This brief records the formation energy, minimum optical phonon frequency, volume per atom and maximum zone-centre phonon frequency without LO shift calculated for 9 crystals that contain barium. All values came from SevenNet-0 calculations run in SevenNet 0.13.0.

```
crystal,structure,formation energy (eV/atom),min. optical phonon at Γ (cm⁻¹),volume per atom (Å³),"max. phonon at Γ, no LO shift (cm⁻¹)"
Ba4ZnCdSn2,R-3m,-0.523,25.05,38.0,62.0
Ba6SiGeI4,Fdd2,-1.297,21.23,45.7,214.4
BaLa2Cu2O6,I4/mmm,-2.266,-40.54,14.4,520.9
BaReF6,R-3m,-2.728,-47.91,15.5,584.2
BaSrIn2O5,Cc,-2.123,73.28,16.9,601.1
Ba2Hf2SO5,I4/mmm,-3.060,-66.06,16.4,691.9
Ba4ZrHfPb2O12,P4/mmm,-2.534,-115.08,15.7,717.9
BaSrZr2O6,Pmm2,-3.248,46.82,15.1,733.8
BaCa2Ti3O9,Cmmm,-3.118,-161.26,12.2,793.8
```

Of all entries, Ba4ZnCdSn2 gave the highest formation energy (-0.523 eV/atom) and BaSrZr2O6 the lowest (-3.248 eV/atom). Where the formation energy was higher, the maximum zone-centre phonon frequency without LO shift was usually lower. Against this, BaSrIn2O5 had a higher formation energy than BaLa2Cu2O6 (-2.123 eV/atom and -2.266 eV/atom), while its maximum zone-centre phonon frequency without LO shift was higher (601.1 cm⁻¹ and 520.9 cm⁻¹). The 6 crystals that contain oxygen had a mean formation energy of -2.725 eV/atom. The others had a mean of -1.516 eV/atom.

Imaginary phonon frequencies were reported with a minus sign in the table. Their presence meant the structure could not be stable in this form.